This table holds calculated values, not measured ones: the volume per atom and density of 12 crystals that contain thallium, obtained with PBEsol in VASP. The mean atomic mass is given by the formula and does not depend on the calculations.

| crystal | mean atomic mass (u) | volume per atom (Å³) | density (g/cm³) |
|---|---|---|---|
| TlCu7O4 (P2/m) | 59 | 14.12 | 6.99 |
| TiTlCuN2 (P-4m2) | 69 | 16.07 | 7.10 |
| ScTlS2 (P6_3/mmc) | 78 | 22.20 | 5.86 |
| Cs2TlAgCl6 (P4/mmm) | 79 | 29.03 | 4.52 |
| NaTlSb2Se4 (C2/m) | 98 | 26.54 | 6.15 |
| CsTlBr3 (Fm-3m) | 115 | 38.28 | 5.01 |
| NaTlSb2Te4 (C2/m) | 123 | 31.67 | 6.43 |
| Tl2CuAgTe4 (I-4) | 136 | 32.33 | 7.00 |
| TlAgI2 (I4/mcm) | 142 | 31.88 | 7.37 |
| Hf4TlSn2 (Cmmm) | 165 | 21.46 | 12.78 |
| Y2ScTl9 (P-3m1) | 172 | 25.11 | 11.37 |
| LaYScTl9 (P3m1) | 176 | 25.78 | 11.34 |

The highest density in the table belongs to Hf4TlSn2, at 12.78 g/cm³, and the lowest to Cs2TlAgCl6, at 4.52 g/cm³. A higher mean atomic mass usually goes with a higher density here.

The tendency does not hold for CsTlBr3 and TlCu7O4. The mean atomic mass of CsTlBr3 is 115 u and that of TlCu7O4 is 59 u, but the density of CsTlBr3, 5.01 g/cm³, is lower than the 6.99 g/cm³ of TlCu7O4. The volume per atom explains why CsTlBr3 is less dense than TlCu7O4 despite its heavier atoms. It is 38.28 Å³ for CsTlBr3 but only 14.12 Å³ for TlCu7O4. The 3 crystals that contain scandium have a mean density of 9.52 g/cm³, the others one of 7.04 g/cm³.